# Calculated band gap and volume per atom for crystals that contain oxygen

Here you find calculated band gap and volume per atom for 16 crystals that contain oxygen. The method is PBEsol, and the program is SIESTA. Note the difference: the mean atomic mass is not computed. It is fixed by the formula.

```json
[
  {"crystal": "ScAl3O6 (Cm)", "band gap (eV)": 4.2, "volume per atom (Å³)": 9.7, "mean atomic mass (u)": 22.2},
  {"crystal": "ZnGeO2 (Cmc2_1)", "band gap (eV)": 1.2, "volume per atom (Å³)": 11.5, "mean atomic mass (u)": 42.5},
  {"crystal": "WMoO6 (Amm2)", "band gap (eV)": 1.0, "volume per atom (Å³)": 14.0, "mean atomic mass (u)": 47.0},
  {"crystal": "ScWO4 (Cmmm)", "band gap (eV)": 0.0, "volume per atom (Å³)": 11.5, "mean atomic mass (u)": 48.8},
  {"crystal": "YScO3 (R3c)", "band gap (eV)": 4.6, "volume per atom (Å³)": 12.6, "mean atomic mass (u)": 36.4},
  {"crystal": "RbNb4O5F (P4/mmm)", "band gap (eV)": 0.0, "volume per atom (Å³)": 13.2, "mean atomic mass (u)": 50.6},
  {"crystal": "MgHgO2 (P3m1)", "band gap (eV)": 0.0, "volume per atom (Å³)": 14.4, "mean atomic mass (u)": 64.2},
  {"crystal": "CaNb2PbO6 (Amm2)", "band gap (eV)": 0.0, "volume per atom (Å³)": 12.8, "mean atomic mass (u)": 52.9},
  {"crystal": "MgPdO2 (R-3m)", "band gap (eV)": 0.0, "volume per atom (Å³)": 10.5, "mean atomic mass (u)": 40.7},
  {"crystal": "BaPbO3 (Imma)", "band gap (eV)": 0.2, "volume per atom (Å³)": 16.1, "mean atomic mass (u)": 78.5},
  {"crystal": "MgCd2O3 (P-3m1)", "band gap (eV)": 0.6, "volume per atom (Å³)": 11.9, "mean atomic mass (u)": 49.5},
  {"crystal": "ZnCdSn2O4 (P4/mmm)", "band gap (eV)": 0.0, "volume per atom (Å³)": 13.9, "mean atomic mass (u)": 59.9},
  {"crystal": "PdO2 (fluorite)", "band gap (eV)": 0.0, "volume per atom (Å³)": 10.0, "mean atomic mass (u)": 46.1},
  {"crystal": "NbAlO4 (P-4m2)", "band gap (eV)": 2.2, "volume per atom (Å³)": 9.8, "mean atomic mass (u)": 30.6},
  {"crystal": "WMoO5 (Amm2)", "band gap (eV)": 0.0, "volume per atom (Å³)": 13.1, "mean atomic mass (u)": 51.4},
  {"crystal": "HfTi3O8 (C222)", "band gap (eV)": 2.2, "volume per atom (Å³)": 12.0, "mean atomic mass (u)": 37.5}
]
```

The volume per atom is largest for BaPbO3 (16.1 Å³) and smallest for ScAl3O6 (9.7 Å³). As a rule, a larger volume per atom comes with a higher mean atomic mass. There may be exceptions. Compare WMoO6 (volume per atom 14.0 Å³, mean atomic mass 47.0 u) with CaNb2PbO6 (volume per atom 12.8 Å³, mean atomic mass 52.9 u). WMoO6 has the larger volume per atom, yet the lower mean atomic mass.

Whether all of these crystals can be made is not clear from these calculations. Some of them exist only on paper.